Entries: 12 crystals of space group R-3m. Columns: mean nearest-neighbour distance and formation energy, as calculated with rev-vdW-DF2 in VASP 6.6.1. Only the mean atomic mass is not computed here. It is derived from the formula.

```
crystal     mean nearest-neighbour distance (Å)  formation energy (eV/atom)  mean atomic mass (u)
Li2Co3F8                                 2.0044                       -2.12                  26.4
Ca2N                                     2.4167                       -0.90                  31.4
FeCl2                                    2.4498                       -0.84                  42.2
Ga4P3                                    2.5056                       -0.08                  53.1
Sr2N                                     2.5976                       -0.69                  63.1
Ba2N                                     2.7321                       -0.59                  96.2
Sc2GeTe                                  2.7905                       -1.07                  72.5
GeSb2Te2S2                               2.8610                       -0.09                  90.8
Bi4Se3                                   2.9770                       -0.28                 153.3
GeBi2As2I2                               2.9877                       -0.26                 127.7
PbBr2                                    3.0578                       -1.14                 122.3
Bi4Te5Se                                 3.1003                       -0.26                 155.3
```

In most cases a higher mean atomic mass comes with a larger mean nearest-neighbour distance. Bi4Se3 and PbBr2 run against this: Bi4Se3 has the higher mean atomic mass (153.3 u against 122.3 u), yet its mean nearest-neighbour distance is smaller, 2.9770 Å against 3.0578 Å.

Going down the group in Ca2N 2.4167 Å, Sr2N 2.5976 Å, Ba2N 2.7321 Å, the mean nearest-neighbour distance goes up at each step. Bi4Te5Se has the largest mean nearest-neighbour distance (3.1003 Å), Li2Co3F8 the smallest (2.0044 Å).